We begin with a table of 11 crystals of space group P4mm. It shows the elastic constant C12, shear modulus, Poisson's ratio and volume per atom of each crystal, calculated in UPET with PET-OMat-S.

| crystal | C12 (GPa) | shear modulus (GPa) | Poisson's ratio | volume per atom (Å³) |
|---|---|---|---|---|
| Mg2Fe3Co3C2 | 68.29 | 96.0 | 0.2415 | 10.9 |
| CoNiPdPt | 79.20 | 83.5 | 0.2893 | 13.3 |
| FeNiPtW | 91.18 | 97.7 | 0.3065 | 13.7 |
| CrInCoCu | 116.11 | 37.5 | 0.3471 | 14.6 |
| Fe6Co6NiPt | 152.14 | 62.6 | 0.3390 | 11.7 |
| AlCoCu2 | 155.14 | 45.2 | 0.3634 | 11.9 |
| NbGaRhRu | 161.16 | 55.8 | 0.3743 | 15.1 |
| AlCoCuRu | 161.86 | 64.8 | 0.3342 | 12.4 |
| Al3CuPtRh3 | 166.61 | 79.4 | 0.3146 | 13.6 |
| AlGaCu2Rh2Ru2 | 177.41 | 72.4 | 0.3301 | 13.4 |
| RuMoSi3Ge | 186.31 | 58.4 | 0.3469 | 13.9 |

The Poisson's ratio ranges from 0.2415 for Mg2Fe3Co3C2 to 0.3743 for NbGaRhRu. The table suggests an inverse connection between shear modulus and Poisson's ratio. Crystals with a higher shear modulus usually show a lower Poisson's ratio. Not every crystal fits this picture. For NbGaRhRu the shear modulus is 55.8 GPa, which is higher than the 37.5 GPa of CrInCoCu, but for CrInCoCu the Poisson's ratio is 0.3471, and that of NbGaRhRu, 0.3743, is higher.